## Point defects in crystals that contain titanium: substitution energy, distance to the site's neighbours and density of states near the Fermi level

This screening covers 11 point defects in crystals that contain titanium. For each crystal, the substitution energy, distance to the site's neighbours and density of states near the Fermi level were computed at the r2SCAN level using the unnamed code.

```
crystal      crystal structure                      defect  substitution energy (eV)  mean distance to neighbours (Å)  DOS within 0.4 eV of the Fermi level (states/eV per atom)
TiAl6W                  P4/mmm  Mo-doped, cell of 32 atoms                      -0.7                           2.7869                                                       0.28
Ti6AlSiC4                P-6m2   B-doped, cell of 48 atoms                       1.5                           2.1767                                                       0.29
Ti3Ta3Al2C4              P-3m1  Nb-doped, cell of 48 atoms                       0.1                           2.2418                                                       0.30
ZrHfTi2Si8                  Cm   V-doped, cell of 24 atoms                       1.1                           2.6396                                                       0.32
ZrHfTi2N4                 C2/m  Mo-doped, cell of 32 atoms                       2.9                           2.2390                                                       0.38
Ti2GaC                P6_3/mmc   B-doped, cell of 32 atoms                       1.6                           2.1532                                                       0.38
TiN                  rock salt  Si-doped, cell of 54 atoms                       3.8                           1.9482                                                       0.39
Ti2AlN                P6_3/mmc  Ga-doped, cell of 32 atoms                      -0.1                           2.8943                                                       0.43
TiAlCu2                Heusler  Nb-doped, cell of 32 atoms                       0.9                           2.6416                                                       0.44
TiTaC                     Imma  Sc-doped, cell of 24 atoms                       0.4                           2.2659                                                       0.59
Ti2CuSb3                 P-4m2  As-doped, cell of 24 atoms                      -0.4                           2.7291                                                       0.65
```

Within this set, the distance to the site's neighbours does not follow the density of states near the Fermi level in any evident way. 5 crystals in the table contain aluminium. Their mean density of states near the Fermi level is 0.35 states/eV per atom. The remaining crystals average 0.45 states/eV per atom. The defects considered here carry no charge. Atoms removed or added are exchanged with the pure elements.